The table lists mean nearest-neighbour distance, shear modulus and minimum optical phonon frequency for 13 crystals of two elements. All values were calculated with PBEsol in the unnamed plane-wave code.

```
crystal,mean nearest-neighbour distance (Å),shear modulus (GPa),min. optical phonon at Γ (cm⁻¹)
TiW4 (R-3m),2.70,118.2,158.3
NaNi2 (cubic Laves),2.57,57.3,150.9
PtRu5 (R32),2.65,184.6,140.1
NbMo3 (Cmmm),2.70,109.5,108.7
NiIr3 (P4/mmm),2.61,195.3,108.7
W4Mo3 (I4/mmm),2.72,141.2,83.3
AuPt7 (Fm-3m),2.78,65.0,82.8
NbRu2 (I4/mmm),2.62,74.6,74.5
NbW5 (Cmmm),2.72,138.0,63.1
SiGe9 (I-4m2),2.44,50.8,61.0
SiGe7 (P3m1),2.43,49.6,49.1
Ge7Sn (P3m1),2.48,38.9,39.0
In3Te4 (Fd-3m),2.88,6.2,16.6
```

In this table, mean nearest-neighbour distance and shear modulus show no clear relation. At the top of the range in mean nearest-neighbour distance stands In3Te4 with 2.88 Å. At the bottom stands SiGe7 with 2.43 Å.